# Calculated values of volume per atom and Young's modulus across crystals that contain germanium

The table below lists the calculated volume per atom and Young's modulus of 9 crystals that contain germanium. All values were obtained with PBEsol in the unnamed code.

| crystal | structure | volume per atom (Å³) | Young's modulus (GPa) |
|---|---|---|---|
| Cd2SiGeAs2P2 | C2 | 22.843 | 88.3 |
| Ge2Pb3C | P3m1 | 27.094 | 51.7 |
| W2Si3Ge | Amm2 | 13.741 | 439.5 |
| ThGeSe | I4/mmm | 23.332 | 138.8 |
| TiGeO4 | Cmmm | 9.914 | 311.0 |
| Mg2GeSnP4 | I-4 | 23.369 | 73.3 |
| FeGe2 | P4/mmm | 14.104 | 209.3 |
| Ag2GeTe3 | Cmc2_1 | 30.301 | 39.4 |
| Ta2Si3Ge | Amm2 | 14.767 | 342.9 |

The volume per atom ranges from 9.914 Å³ for TiGeO4 up to 30.301 Å³ for Ag2GeTe3. There is a broad tendency for the volume per atom to be smaller in crystals whose Young's modulus is higher. Compare W2Si3Ge with TiGeO4. The Young's modulus is higher for W2Si3Ge (439.5 GPa against 311.0 GPa), but the volume per atom of W2Si3Ge is larger (13.741 Å³ against 9.914 Å³).